**Maximum atomic spin moment, volume per atom and band gap of crystals of space group I-42m**

The table lists the maximum atomic spin moment, volume per atom and band gap of 13 crystals of space group I-42m, calculated with PBEsol in VASP.

\begin{tabular}{lrrr}
\hline
crystal & max. spin moment of an atom (μB) & volume per atom (Å³) & band gap (eV) \\
\hline
MnCu2PbS4 & 3.126 & 20.0 & 0.0 \\
CaRu2PbO6 & 0.837 & 11.7 & 0.0 \\
CoCu2GeSe4 & 1.757 & 20.6 & 0.0 \\
SrRu2PbO6 & 1.021 & 12.0 & 0.0 \\
SrEuTi2O6 & 6.430 & 11.7 & 0.0 \\
Mn6Ga2Fe6AsP & 2.095 & 11.4 & 0.0 \\
CoCu2SnS4 & 1.844 & 18.7 & 0.0 \\
MnCu2SnSe4 & 4.007 & 22.9 & 0.0 \\
CoCu2PbSe4 & 1.470 & 22.4 & 0.0 \\
CoCu2SiS4 & 1.924 & 16.9 & 0.0 \\
LaTiAl2O6 & 0.837 & 10.0 & 0.0 \\
Li2FeSiO4 & 3.446 & 10.2 & 0.2 \\
HfMnCu2S4 & 4.031 & 19.4 & 0.8 \\
\hline
\end{tabular}

In these results, volume per atom and maximum atomic spin moment did not appear to be related in any clear way.